### Calculated formation energy, mean nearest-neighbour distance and effective electron mass of crystals that contain tin

For 14 crystals that contain tin, the table gives the formation energy, mean nearest-neighbour distance and effective electron mass. These are calculated values, obtained with optB88-vdW in SIESTA. Unlike the other columns, the mean atomic mass needs no calculation of this kind, since the formula alone fixes it.

| crystal | structure | formation energy (eV/atom) | mean atomic mass (u) | mean nearest-neighbour distance (Å) | electron mass (mₑ) |
|---|---|---|---|---|---|
| Ca3Ti2SnO9 | P4/mmm | -3.1073 | 31.91 | 2.11 | 0.624 |
| CaTi2SnO6 | P4mm | -3.0513 | 35.05 | 1.99 | 0.829 |
| Mg2GeSnN4 | Pc | -0.7198 | 37.00 | 2.00 | 0.189 |
| SiSn3O8 | R-3 | -1.9528 | 42.68 | 1.94 | 0.126 |
| MgSnO2 | P4mm | -2.0492 | 43.75 | 2.09 | 0.522 |
| Sr2TiSnO6 | I4/m | -3.0532 | 43.78 | 2.11 | 0.515 |
| Ge2SnN4 | I-42d | -0.0152 | 45.71 | 1.93 | 0.144 |
| GeSnO3 | Amm2 | -1.4672 | 47.87 | 2.00 | 0.389 |
| Sr2ZrSnO6 | I4/m | -3.1301 | 48.12 | 2.20 | 0.469 |
| Ba2TiSnO6 | P4mm | -3.0388 | 53.72 | 2.15 | 0.471 |
| CdSnO2 | P4mm | -1.2618 | 65.78 | 2.25 | 0.445 |
| Sn2Pb4Sb2O13 | Imm2 | -1.5207 | 72.27 | 2.13 | 0.334 |
| SnICl | Pnma | -1.3216 | 93.69 | 2.95 | 0.339 |
| Ge7SnTe8 | Cm | -0.1341 | 102.99 | 2.89 | 0.305 |

In most of the table, the formation energy falls as the effective electron mass rises, so that a larger effective electron mass tends to come with a lower formation energy. One exception: CdSnO2 has a larger effective electron mass than SiSn3O8 (0.445 mₑ against 0.126 mₑ), while its formation energy is higher (-1.2618 eV/atom against -1.9528 eV/atom). The effective electron mass is largest for CaTi2SnO6, at 0.829 mₑ, and smallest for SiSn3O8, at 0.126 mₑ. Of the crystals in the table, 4 contain titanium. Their mean effective electron mass is 0.610 mₑ, while that of the others is 0.326 mₑ.